Crystals that contain ruthenium: densities of states near the Fermi level

Below are the densities of states near the Fermi level for 8 crystals that contain ruthenium, calculated with WC as implemented in GPAW 26.7.0. These calculations start from structures that had already been relaxed with PBEsol. The mean atomic mass is included for reference and follows from the formula, not from any calculation.

| crystal | DOS within 0.2 eV of the Fermi level (states/eV per atom) | mean atomic mass (u) |
|---|---|---|
| CoNiRu (I4mm) | 1.458 | 73 |
| Hf2VRu (P4/mmm) | 1.281 | 127 |
| HgRu4Pb (P-6m2) | 1.259 | 135 |
| ZrRuSi (P-62m) | 0.441 | 73 |
| HfRuSn2O6 (P4/mmm) | 0.402 | 61 |
| Al2NiRu (P4/mmm) | 0.350 | 53 |
| Al3CoPtRu (P4mm) | 0.334 | 73 |
| Al4CoNiRu2 (R-3m) | 0.209 | 53 |

The density of states near the Fermi level spans from 0.209 states/eV per atom for Al4CoNiRu2 up to 1.458 states/eV per atom for CoNiRu. There is a general tendency for the density of states near the Fermi level to be higher where the mean atomic mass is higher, with some exceptions.

One pair that goes against the trend is HgRu4Pb and CoNiRu. The mean atomic mass is 135 u for HgRu4Pb and 73 u for CoNiRu, while the density of states near the Fermi level is 1.259 states/eV per atom and 1.458 states/eV per atom, so the density of states near the Fermi level of HgRu4Pb is lower despite its higher mean atomic mass. A further case that does not fit is Al3CoPtRu compared with HfRuSn2O6: even with the higher mean atomic mass of the two, 73 u against 61 u, Al3CoPtRu shows a lower density of states near the Fermi level of 0.334 states/eV per atom, while HfRuSn2O6 sits at 0.402 states/eV per atom. Averaged over the 3 entries that contain aluminium, the density of states near the Fermi level is 0.298 states/eV per atom, while the remaining crystals average 0.968 states/eV per atom.